Table of band gap and volume per atom for crystals of space group Imma

The table lists band gap and volume per atom for 15 crystals of space group Imma. All values were calculated at the PBEsol level with ABINIT 10.8.3.

```
crystal,band gap (eV),volume per atom (Å³)
Sr3SiS,0.49,32.9
PtSnTe4,0.00,30.4
PtSnSe4,0.22,25.1
PtSnS4,0.65,22.0
AuPt,0.00,16.0
Ca2SnO4,2.12,14.5
Cd2SnO4,0.24,13.9
SrHfO3,4.05,13.4
Y2HfTiO7,2.98,12.1
SrTiO3,1.98,11.7
MgGaInO4,2.22,11.6
MgScGaO4,3.40,11.1
LaAlO3,3.75,10.8
YAlO3,4.37,10.0
MgAlGaO4,3.89,10.0
```

The data show a general tendency for volume per atom to fall as band gap rises. The tendency does not hold for Sr3SiS compared with AuPt. Although Sr3SiS has the larger band gap (0.49 eV, against 0.00 eV for AuPt), its volume per atom of 32.9 Å³ is larger than the 16.0 Å³ of AuPt. The tendency also fails for SrHfO3 relative to MgGaInO4. With band gap values of 4.05 eV and 2.22 eV, SrHfO3 has the larger band gap, whereas its volume per atom of 13.4 Å³ is larger than the value of 11.6 Å³ for MgGaInO4. For PtSnS4 22.0 Å³, PtSnSe4 25.1 Å³, PtSnTe4 30.4 Å³, where only one element changes down its group, each step raises volume per atom.

Band gaps from PBEsol generally underestimate measured values.